# Calculated change in volume per atom, density of states near the Fermi level and distance to the site's neighbours for point defects in crystals that contain silicon

Below you will find change in volume per atom, density of states near the Fermi level and distance to the site's neighbours of 8 point defects in crystals that contain silicon. The numbers come from PBEsol calculations run in Quantum ESPRESSO 7.5.

```
crystal  crystal structure                      defect  change in volume (%)  DOS within 0.4 eV of the Fermi level (states/eV per atom)  mean distance to neighbours (Å)
NiSi2             fluorite  Fe-doped, cell of 24 atoms                 -1.56                                                      0.223                            2.279
Si5C                 P-6m2                       10% B                 -8.28                                                      0.183                            1.665
Si7C                 P-4m2   B-doped, cell of 32 atoms                  0.91                                                      0.130                            2.122
HfSi2                 Cmcm                      10% Zr                  0.26                                                      0.247                            2.775
TiSi                  Pnma                    12.5% Sb                  4.35                                                      0.457                            2.699
TaSi2               P6_422                    16.7% Ge                  1.71                                                      0.301                            2.859
Si3Pb                  R3m                    8.33% As                  0.96                                                      0.234                            2.626
PdPtSi2             Pmn2_1                      25% Ga                  1.14                                                      0.231                            2.624
```

The highest density of states near the Fermi level in the table belongs to TiSi with 12.5% Sb, at 0.457 states/eV per atom, and the lowest to B-doped Si7C, at 0.130 states/eV per atom. Sorting by density of states near the Fermi level mostly sorts by distance to the site's neighbours as well: crystals with a higher density of states near the Fermi level generally show a larger distance to the site's neighbours. Compare Si5C with 10% B with B-doped Si7C: Si5C with 10% B has the higher density of states near the Fermi level, 0.183 states/eV per atom against 0.130 states/eV per atom, and still its distance to the site's neighbours is smaller, 1.665 Å against 2.122 Å.